Density and volume per atom for crystals that contain silicon

Calculated values of density and volume per atom are reported here for 19 crystals that contain silicon. They were obtained with VASP at the PBE+D3(BJ) level. We note that the mean atomic mass follows from the composition and was not computed.

| crystal | mean atomic mass (u) | density (g/cm³) | volume per atom (Å³) |
|---|---|---|---|
| RbSi2 (P4/mmm) | 47 | 2.140 | 36.6 |
| RbSi2 (I4/mmm) | 47 | 2.160 | 36.3 |
| RbSr2Si4 (P4/mmm) | 53 | 2.923 | 30.3 |
| Sr2Si4Bi (P4/mmm) | 71 | 4.374 | 26.9 |
| SrAlSi (P-6m2) | 48 | 3.287 | 24.0 |
| CaSi2Se4 (P4/mmm) | 59 | 4.412 | 22.2 |
| SiGe (R-3m) | 50 | 3.915 | 21.4 |
| CdSiP2 (I-42d) | 51 | 4.017 | 20.9 |
| Mg2Si (antifluorite) | 26 | 2.068 | 20.5 |
| Si16N (P1) | 27 | 2.403 | 18.8 |
| AlSi16 (P1) | 28 | 2.470 | 18.8 |
| ZnSiP2 (I-42d) | 39 | 3.458 | 18.7 |
| YSi2 (P6/mmm) | 48 | 4.359 | 18.4 |
| LaIrSi3 (I4mm) | 83 | 7.812 | 17.7 |
| HfSi2 (Cmcm) | 78 | 8.216 | 15.8 |
| NbSi2 (P6_222) | 50 | 5.811 | 14.2 |
| MoSi2 (I4/mmm) | 51 | 6.408 | 13.1 |
| SiC2 (CdI2 type) | 17 | 2.521 | 11.4 |
| SiC (P6_3mc) | 20 | 3.242 | 10.3 |

- In most cases, a crystal whose mean atomic mass is higher also has a density that is higher.
- RbSi2 (P4/mmm) and SiC depart from this trend: RbSi2 (P4/mmm) has the higher mean atomic mass (47 u against 20 u), yet its density is lower (2.140 g/cm³ against 3.242 g/cm³).
- RbSi2 (P4/mmm) has heavier atoms than SiC but is nonetheless less dense. The explanation lies in the volume per atom, 36.6 Å³ against 10.3 Å³, as density is obtained by dividing the mean atomic mass by this volume.
- The same departure from the trend is seen for RbSr2Si4 and YSi2: the mean atomic mass is higher for RbSr2Si4 (53 u) than for YSi2 (48 u), but the density of RbSr2Si4 (2.923 g/cm³) is lower than that of YSi2 (4.359 g/cm³).
- The lower density of RbSr2Si4 relative to YSi2, despite its heavier atoms, follows from its larger volume per atom, 30.3 Å³ compared with 18.4 Å³. Since density is mean atomic mass over volume per atom, the extra volume more than offsets the additional mass.
- A mean density of 2.408 g/cm³ is found for the 3 crystals that contain rubidium, and a mean of 4.298 g/cm³ for all others.